Calculated defect formation energy, maximum gap near the Fermi level and maximum shift of a host atom of oxygen vacancies

Listed below are 8 oxygen vacancies with their defect formation energy, maximum gap near the Fermi level and maximum shift of a host atom. These are calculated values, obtained with r2SCAN in the unnamed code.

| crystal | crystal structure | defect | defect formation energy (eV) | max. gap near the Fermi level (eV) | max. shift of a host atom (Å) |
|---|---|---|---|---|---|
| Ti2SiGeO8 | Immm | O vacancy (next to 1 Ge, 1 Si and 1 Ti), cell of 35 atoms | 4.8 | 1.2 | 0.667 |
| Nb2O5 | – | O vacancy (site 4 of 5), sheet, cell of 27 atoms | 5.2 | 3.1 | 0.294 |
| TaNbAl2O8 | Cm | O vacancy (site 8 of 8), cell of 35 atoms | 6.8 | 3.0 | 0.074 |
| Zn2CdO3 | Cmc2_1 | O vacancy (site 2 of 3), cell of 23 atoms | 3.3 | 1.2 | 0.442 |
| Zn3CdO4 | P3m1 | O vacancy (site 3 of 8), cell of 47 atoms | 4.2 | 0.5 | 0.342 |
| TaGa2SbO8 | Cmmm | O vacancy (next to 1 Ga, 1 Sb and 1 Ta), cell of 23 atoms | 3.8 | 2.0 | 0.446 |
| MgZn2O3 | P3m1 | O vacancy (site 5 of 6), cell of 35 atoms | 5.8 | 1.3 | 0.320 |
| CaMo2PbO8 | I-4 | O vacancy (site 2 of 2), cell of 23 atoms | 5.1 | 1.8 | 0.277 |

Of the crystals in the table, the O vacancy in Ti2SiGeO8 has the largest maximum shift of a host atom, at 0.667 Å, and the O vacancy in TaNbAl2O8 has the smallest maximum shift of a host atom, at 0.074 Å. The maximum shift of a host atom and the defect formation energy tend to move in opposite directions: crystals with a larger maximum shift of a host atom mostly show a lower defect formation energy. An exception can be seen in the O vacancy in Ti2SiGeO8, whose maximum shift of a host atom (0.667 Å) is larger than that of the O vacancy in Zn2CdO3 (0.442 Å), while its defect formation energy (4.8 eV) is higher than that of the O vacancy in Zn2CdO3 (3.3 eV). A further exception concerns the O vacancy in MgZn2O3 and the O vacancy in CaMo2PbO8: the O vacancy in MgZn2O3 has the larger maximum shift of a host atom of the two (0.320 Å against 0.277 Å), yet its defect formation energy is higher than that of the O vacancy in CaMo2PbO8 (5.8 eV against 5.1 eV). The defects in question are neutral. In computing their energies, atoms are taken to be exchanged with the pure elements.